## Calculated Poisson's ratio, Young's modulus and maximum zone-centre phonon frequency without LO shift of crystals that contain selenium

Using the unnamed code, the Poisson's ratio, Young's modulus and maximum zone-centre phonon frequency without LO shift were calculated at the rVV10 level for 6 crystals that contain selenium, and the values are summarised in the following table.

| crystal | structure | Poisson's ratio | Young's modulus (GPa) | max. phonon at Γ, no LO shift (cm⁻¹) |
|---|---|---|---|---|
| H8SeC13 | P2/c | 0.38 | 9.55 | 3111 |
| Se2C | Pa-3 | 0.33 | 9.78 | 1236 |
| PdSeS | P2_1/c | 0.30 | 52.75 | 400 |
| WMoTe2Se2 | P-6m2 | 0.23 | 73.91 | 278 |
| In2SeS | R3m | 0.29 | 38.58 | 260 |
| GeSb2Se4 | R3m | 0.26 | 57.03 | 199 |

Broadly speaking, the Poisson's ratio follows the maximum zone-centre phonon frequency without LO shift: where one is higher, the other is usually higher. This tendency is not without exceptions. WMoTe2Se2 has a higher maximum zone-centre phonon frequency without LO shift than In2SeS (278 cm⁻¹ against 260 cm⁻¹), yet its Poisson's ratio is lower (0.23 against 0.29). At 3111 cm⁻¹, the maximum zone-centre phonon frequency without LO shift of H8SeC13 is the highest in the set. The lowest value, 199 cm⁻¹, belongs to GeSb2Se4.